Here are 12 crystals that contain sulfur. For each I give the density, formation energy, minimum direct gap and volume per atom as I calculated them at the PBEsol level with GPAW 26.7.0.

```
crystal            density (g/cm³)  formation energy (eV/atom)  minimum direct gap (eV)  volume per atom (Å³)
K2BaS2 (P-3m1)                 2.9                       -1.46                      2.8                  31.7
Mg3SeS2 (I4/mmm)               3.3                       -1.41                      2.8                  18.3
Mg2SeS (P-4m2)                 2.7                       -1.31                      2.7                  24.3
MgZn3S4 (Cm)                   3.6                       -0.96                      2.3                  20.1
CaZn3SeS3 (P3m1)               3.8                       -0.99                      1.7                  22.4
CdPbSeS (P3m1)                 5.7                       -0.42                      1.5                  31.1
SrLuCuS3 (Cmcm)                5.7                       -1.73                      1.4                  20.3
CsPt2S3 (R-3m)                 6.8                       -0.74                      1.3                  25.3
HfTiS4 (I4_1/amd)              4.5                       -1.23                      1.2                  21.7
HfZnCu2S4 (I-42m)              5.4                       -0.80                      1.2                  19.3
WS3 (P4/ncc)                   4.8                       -0.35                      0.9                  24.0
LiGaSeS (Pmn2_1)               3.6                       -0.85                      0.8                  21.7
```

The spread in volume per atom is set by K2BaS2, at 31.7 Å³, and Mg3SeS2, at 18.3 Å³. As far as I can tell, knowing the formation energy of a crystal in this set tells you little about its volume per atom.